**Calculated maximum shift of a host atom, defect formation energy and outward shift of the neighbours of phosphorus vacancies in crystals that contain phosphorus**

The following table covers 14 phosphorus vacancies in crystals that contain phosphorus. The maximum shift of a host atom, defect formation energy and outward shift of the neighbours given there were calculated in VASP with PBEsol.

```
crystal     crystal structure                                                                                      defect  max. shift of a host atom (Å)  defect formation energy (eV)  mean outward shift of neighbours (Å)
Al4GaAsP4                  Cm                                                   P vacancy (site 1 of 4), cell of 29 atoms                           0.29                           4.2                                 −0.22
LaP5                   P2_1/m                                                   P vacancy (5-fold site), cell of 35 atoms                           0.60                           0.3                                 −0.30
CsSbP2O8                  P-3                                                                 P vacancy, cell of 35 atoms                           2.48                          11.0                                 −0.63
Al2In3AsP4                 Cm                                                   P vacancy (site 2 of 4), cell of 29 atoms                           0.57                           2.7                                 −0.29
Al2Ga4SbP5                 Cm                                                   P vacancy (site 4 of 5), cell of 23 atoms                           0.61                           2.8                                 −0.10
Ca3Ag3AsP2                P-6                                         P vacancy (next to 6 Ag and 3 Ca), cell of 26 atoms                           0.11                           2.2                                 −0.05
AgPS3                    C2/m                                                                 P vacancy, cell of 29 atoms                           1.66                           1.8                                 −0.39
AlGaPt10P2               Pmmm                                                                 P vacancy, cell of 27 atoms                           0.08                           3.4                                 −0.04
Al3GaInP5                 R3m                                                   P vacancy (site 2 of 5), cell of 29 atoms                           0.39                           4.1                                 −0.21
AlGa2In2P5                 Cm                                         P vacancy (next to 2 Ga and 2 In), cell of 29 atoms                           0.48                           2.7                                 −0.18
Ga3InAs2P2               Pmm2  P vacancy (next to 2 Ga and 2 In), +1% biaxial strain in the (001) plane, cell of 31 atoms                           0.51                           2.7                                 −0.18
Al3Ga2InP6                 Cm                                                   P vacancy (site 1 of 6), cell of 35 atoms                           0.44                           2.7                                 −0.25
Nb2AsP                     Cc                                                   P vacancy (site 1 of 2), cell of 31 atoms                           0.04                           4.8                                  0.01
BP                zinc blende                                                                 P vacancy, cell of 31 atoms                           0.12                           5.1                                  0.12
```

The maximum shift of a host atom ranges from 0.04 Å for the P vacancy in Nb2AsP to 2.48 Å for the P vacancy in CsSbP2O8. The maximum shift of a host atom and the outward shift of the neighbours tend to move in opposite directions: crystals with a larger maximum shift of a host atom mostly show a smaller outward shift of the neighbours. This does not hold for the P vacancy in Al2Ga4SbP5 and the P vacancy in Al3Ga2InP6. The maximum shift of a host atom of the P vacancy in Al2Ga4SbP5 is larger, at 0.61 Å against 0.44 Å, but its outward shift of the neighbours is larger, at −0.10 Å against −0.25 Å. A further exception concerns the P vacancy in AlGa2In2P5 and the P vacancy in Al4GaAsP4: the P vacancy in AlGa2In2P5 has the larger maximum shift of a host atom of the two (0.48 Å against 0.29 Å), yet its outward shift of the neighbours is larger than that of the P vacancy in Al4GaAsP4 (−0.18 Å against −0.22 Å).